The following table contains calculated values of the distance to the site's neighbours, maximum gap near the Fermi level and change in volume per atom for 8 point defects in crystals that contain indium. The calculations were carried out in Quantum ESPRESSO 7.5 with PBE.

```
crystal     crystal structure                      defect  mean distance to neighbours (Å)  max. gap near the Fermi level (eV)  change in volume (%)
Al3GaIn2N6               P31m  Zn-doped, cell of 36 atoms                           2.0431                                1.50                -1.615
AlGaInP3                 P3m1  Sn-doped, cell of 24 atoms                           2.5440                                1.09                 0.497
Ga3InN4                 P-43m  Zn-doped, cell of 32 atoms                           2.0331                                0.96                -1.783
AlIn5P6                    Pm  As-doped, cell of 24 atoms                           2.6325                                0.63                 0.926
AlInP2                  P-4m2  Pb-doped, cell of 32 atoms                           2.7150                                0.60                 1.350
AlGa4In3N8                 Pm                     6.25% C                           2.0680                                0.57                 0.715
GaIn3O6                    R3                     16.7% P                           2.3843                                0.52                22.488
AlGaIn2N4                P3m1  Zn-doped, cell of 32 atoms                           2.1000                                0.49                 0.858
```

The smallest maximum gap near the Fermi level is obtained for Zn-doped AlGaIn2N4, with 0.49 eV, and the largest for Zn-doped Al3GaIn2N6, with 1.50 eV. A larger change in volume per atom tends to go with a smaller maximum gap near the Fermi level in this table. An exception is found in As-doped AlIn5P6 and AlGa4In3N8 with 6.25% C: As-doped AlIn5P6 has the larger change in volume per atom of the two (0.926 % against 0.715 %), yet its maximum gap near the Fermi level is larger than that of AlGa4In3N8 with 6.25% C (0.63 eV against 0.57 eV).